Below are calculated mean nearest-neighbour distance, product of resistivity and mean free path, Drude plasma energy and density of states near the Fermi level for 9 crystals that contain tantalum. Method: PBEsol, program: VASP.

```
crystal    structure  mean nearest-neighbour distance (Å)  resistivity × mean free path (×10⁻¹⁶ Ω m²)  Drude plasma energy (eV)  DOS within 0.2 eV of the Fermi level (states/eV per atom)
TiTa3N2         P3m1                                 2.14                                       10.83                     5.205                                                        0.4
Ta2NbCN2        P3m1                                 2.21                                       13.85                     3.955                                                        0.4
Ta2NbSiC2       I4mm                                 2.25                                       25.60                     2.797                                                        0.3
TiTaNbSi3       I4mm                                 2.52                                       10.38                     4.752                                                        0.6
ZrTaGe2       P4/mmm                                 2.64                                       13.86                     4.329                                                        0.5
TaNbSi2      Heusler                                 2.71                                        7.65                     6.083                                                        0.8
HfTaMo4         Cmmm                                 2.73                                        8.72                     6.588                                                        0.5
TaNbMo2         Cmmm                                 2.74                                        6.92                     7.736                                                        0.6
TaAu          P4/nmm                                 2.81                                        9.58                     4.387                                                        1.0
```

On the whole, density of states near the Fermi level goes up with mean nearest-neighbour distance: where the mean nearest-neighbour distance is larger, the density of states near the Fermi level tends to be higher too. HfTaMo4 and TiTaNbSi3 go against this. HfTaMo4 has the larger mean nearest-neighbour distance of the two (2.73 Å against 2.52 Å), yet its density of states near the Fermi level is lower: 0.5 states/eV per atom against 0.6 states/eV per atom. TaNbSi2 and HfTaMo4 have nearly the same mean nearest-neighbour distance (2.71 Å and 2.73 Å) but clearly different values of density of states near the Fermi level: 0.8 states/eV per atom and 0.5 states/eV per atom.